Calculations with PBEsol, carried out in VASP, provide the volume per atom and band gap of the 15 crystals with the wurtzite structure listed below. Band gaps calculated with PBEsol are usually smaller than measured ones.

```
crystal,volume per atom (Å³),band gap (eV)
BN,5.88,5.0
MgSe,26.15,2.5
MgTe,33.40,2.4
BeTe,22.10,2.1
AgI,33.51,1.2
CdS,24.85,1.1
BP,11.55,0.8
CdTe,34.28,0.7
MnS,19.99,0.5
CdSe,28.29,0.5
VH,8.13,0.0
MnO,13.39,0.0
NbAs,19.89,0.0
NbSb,21.37,0.0
MgI,33.86,0.0
```

- Within this set of crystals, the volume per atom shows no evident dependence on the band gap.
- The volume per atom ranges from 5.88 Å³ for BN to 34.28 Å³ for CdTe.
- Where only one element changes, moving down a group of the periodic table, the volume per atom rises at each step: CdS 24.85 Å³, CdSe 28.29 Å³, CdTe 34.28 Å³.
- For the 3 crystals in the table that contain magnesium, the mean volume per atom amounts to 31.14 Å³. The remaining crystals average 20.27 Å³.